On the volume per atom and density of crystals of space group Amm2

Calculations with PET-OMAD-S in UPET 0.3.1 were made for 10 crystals of space group Amm2, and the volume per atom and density obtained from them are listed below. Unlike the other columns, the mean atomic mass was not calculated but taken from the chemical formula.

| crystal | volume per atom (Å³) | mean atomic mass (u) | density (g/cm³) |
|---|---|---|---|
| AlGa2In3N6 | 11.0 | 50 | 7.5 |
| LuMgAgB6 | 10.1 | 41 | 6.8 |
| HfWO5 | 14.0 | 63 | 7.5 |
| Al3InAs4 | 24.1 | 62 | 4.3 |
| Sc3Ir2RuP3 | 14.7 | 79 | 8.9 |
| Na4Au2TeC | 23.5 | 78 | 5.5 |
| Al2B2SbN3 | 14.2 | 30 | 3.5 |
| TiWO5 | 12.9 | 45 | 5.7 |
| In4SbP3 | 27.5 | 84 | 5.1 |
| ZrWO5 | 14.2 | 51 | 5.9 |

The volume per atom ranged from 10.1 Å³ for LuMgAgB6 to 27.5 Å³ for In4SbP3. As a tendency, the mean atomic mass increased along with the volume per atom across the table. One exception was Al2B2SbN3: its volume per atom was larger than that of AlGa2In3N6 (14.2 Å³ against 11.0 Å³), yet its mean atomic mass, 30 u, was lower than the 50 u of AlGa2In3N6. The volume per atom of HfWO5, 14.0 Å³, lay close to that of Al2B2SbN3, 14.2 Å³. Their mean atomic mass, on the other hand, was clearly different: 63 u against 30 u.